**Defect formation energy, maximum gap near the Fermi level and outward shift of the neighbours of point defects in crystals that contain oxygen**

The table below lists the defect formation energy, maximum gap near the Fermi level and outward shift of the neighbours of 14 point defects in crystals that contain oxygen, calculated with WC in SIESTA.

\begin{tabular}{lrrrrr}
\hline
crystal & crystal structure & defect & defect formation energy (eV) & max. gap near the Fermi level (eV) & mean outward shift of neighbours (Å) \\
\hline
MgZnO2 & P4/mmm & Mg-on-Zn antisite, −0.75\% biaxial strain in the (001) plane, cell of 32 atoms & -2.670 & 2.0 & -0.016 \\
Ba2SrP2O8 & R-3m & Sr-on-Ba antisite, cell of 26 atoms & 0.074 & 5.4 & -0.030 \\
Ti3PbO8 & Cmmm & O vacancy (next to 1 Pb and 2 Ti), cell of 23 atoms & 1.274 & 1.3 & -0.042 \\
Mg3Zn2CdO6 & P3m1 & Zn-on-Mg antisite (site 2 of 3), cell of 36 atoms & 2.345 & 0.9 & -0.008 \\
LiO & P-62m & Li vacancy (site 2 of 2), cell of 35 atoms & 3.425 & 2.0 & 0.100 \\
InGaZnO4 & R3m & O vacancy (next to 3 In and 1 Zn), cell of 27 atoms & 4.375 & 1.0 & -0.102 \\
MgZn2O3 & C2/m & Zn vacancy (site 2 of 2), cell of 23 atoms & 4.924 & 2.0 & 0.117 \\
AlGa2InO6 & Cm & O vacancy (next to 1 Al and 2 Ga), cell of 29 atoms & 5.392 & 1.5 & -0.092 \\
Zn2SiO4 & I-42d & Zn vacancy, cell of 27 atoms & 6.668 & 3.0 & 0.049 \\
GaCuO2 & P6\_3/mmc & Ga vacancy, −1\% biaxial strain in the (0001) plane, cell of 31 atoms & 7.344 & 1.0 & 0.113 \\
SrCaC2O6 & Pmc2\_1 & Ca vacancy, cell of 39 atoms & 9.785 & 5.0 & 0.195 \\
TiSiO4 & Pnc2 & Ti vacancy, cell of 23 atoms & 14.763 & 1.8 & 0.071 \\
LaNbO4 & I4\_1/a & La vacancy, cell of 23 atoms & 14.807 & 2.9 & 0.201 \\
Hf3GeO8 & P-43m & Hf vacancy, cell of 23 atoms & 17.283 & 4.0 & 0.128 \\
\hline
\end{tabular}

On the whole, the defect formation energy tended to be higher where the outward shift of the neighbours was larger. The Mg-on-Zn antisite in MgZnO2 and the O vacancy in InGaZnO4 went against the tendency. The outward shift of the neighbours was larger for the Mg-on-Zn antisite in MgZnO2 (−0.016 Å) than for the O vacancy in InGaZnO4 (−0.102 Å), while the defect formation energy of the Mg-on-Zn antisite in MgZnO2 (−2.670 eV) was lower than that of the O vacancy in InGaZnO4 (4.375 eV). The trend also failed for the Zn-on-Mg antisite in Mg3Zn2CdO6 and the O vacancy in AlGa2InO6. Although the Zn-on-Mg antisite in Mg3Zn2CdO6 had a larger outward shift of the neighbours than the O vacancy in AlGa2InO6 (−0.008 Å vs. −0.092 Å), the defect formation energy of the Zn-on-Mg antisite in Mg3Zn2CdO6 (2.345 eV) was lower than that of the O vacancy in AlGa2InO6 (5.392 eV). The outward shift of the neighbours was largest for the La vacancy in LaNbO4 (0.201 Å) and smallest for the O vacancy in InGaZnO4 (−0.102 Å).